# The band gaps of crystals that contain zinc, calculated

Calculated values of band gaps follow for 6 crystals that contain zinc. Method: PBE. Program: the unnamed code. The mean atomic mass comes from the formula, not from the calculations.

```
crystal      structure  mean atomic mass (u)  band gap (eV)
ZnBe2Te5          I4/m                 90.18           0.31
MgZn2            P-6m2                 51.69           0.00
Zn2SbO3           Pmmm                 50.09           0.00
ZnS             P3_221                 48.72           1.91
Rb2ZnPdC6N6      Fm-3m                 31.18           0.93
ZnAlC2N2        P6/mmm                 24.07           0.00
```

In this set, the band gap does not follow the mean atomic mass in any clear way.